Calculated lattice parameter c, density and volume per atom of crystals of space group R-3

Calculated values (rMS-RPBEl, VASP) of the lattice parameter c, density and volume per atom for 6 crystals of space group R-3 follow. Mean atomic mass comes from the formula alone, not from the calculations.

```
crystal	c (Å)	density (g/cm³)	mean atomic mass (u)	volume per atom (Å³)
MgGeSe3	18.2466	4.8	66.8	23.1
Ba2BiSbO6	14.8692	7.2	70.1	16.2
MgSiSe3	18.1574	4.4	57.9	21.6
BaSbO3	14.7742	6.5	61.4	15.7
BaBiO3	15.1476	7.6	78.9	17.1
ZnGeH6	12.0281	2.9	18.0	10.5
```

Volume per atom and lattice parameter c rank the crystals identically. Lattice parameter c ranges from 12.0281 Å for ZnGeH6 to 18.2466 Å for MgGeSe3.